A table of net spin moment per atom, mean nearest-neighbour distance, work function and surface energy for films with (110) faces

For 15 films with (110) faces, the net spin moment per atom, mean nearest-neighbour distance, work function and surface energy were calculated with PBEsol in VASP 6.6.1, and the results are collected below.

| crystal | crystal structure | film | net moment per atom (μB) | mean nearest-neighbour distance (Å) | work function (eV) | surface energy (J/m²) |
|---|---|---|---|---|---|---|
| TiAg2Au(110) | P4/mmm | 9.5 Å | 0.30 | 2.801 | 4.5 | 1.15 |
| KMnFeAs2(110) | Cmme | 7.3 Å | 0.74 | 2.499 | 3.7 | 1.04 |
| Al2CoAg(110) | P4/mmm | 8.1 Å | 0.01 | 2.490 | 4.8 | 1.61 |
| Fe2NiPt(110) | Pmmm | 6.3 Å | 1.69 | 2.480 | 5.1 | 2.22 |
| Al2CoRu(110) | P4/mmm | 6.2 Å | 0.15 | 2.474 | 4.9 | 2.48 |
| VPtSi(110) | half-Heusler | 8.1 Å | 0.31 | 2.440 | 4.6 | 1.94 |
| Ni2Pt(110) | I4/mmm | 7.5 Å | 0.54 | 2.427 | 5.3 | 2.41 |
| Fe2CoPd(110) | P4/mmm | 7.6 Å | 1.95 | 2.423 | 4.8 | 2.37 |
| NiCu(110) | CsCl type | 7.9 Å | 0.14 | 2.410 | 5.0 | 2.03 |
| Fe(110) | bcc | 9.8 Å | 2.26 | 2.406 | 5.0 | 2.91 |
| MnNiSb(110) | half-Heusler | 4.1 Å | 1.34 | 2.402 | 4.5 | 1.42 |
| Fe4Co(110) | I4/m | 8.9 Å | 2.50 | 2.397 | 4.2 | 2.97 |
| FeNi(110) | P4/mmm | 3.4 Å | 1.77 | 2.363 | 4.7 | 2.63 |
| FeCo(110) | CsCl type | 4.0 Å | 2.24 | 2.333 | 4.9 | 2.57 |
| Co(110) | fcc | 3.7 Å | 1.80 | 2.300 | 4.5 | 2.90 |

At 2.50 μB, the net spin moment per atom of Fe4Co(110) is the largest in the table. At the other end stands Al2CoAg(110), whose net spin moment per atom of 0.01 μB is the smallest. The net spin moment per atom and the surface energy largely go together: a larger net spin moment per atom usually comes with a higher surface energy. One exception is KMnFeAs2(110), which has a larger net spin moment per atom than NiCu(110) (0.74 μB against 0.14 μB) but a lower surface energy (1.04 J/m² against 2.03 J/m²).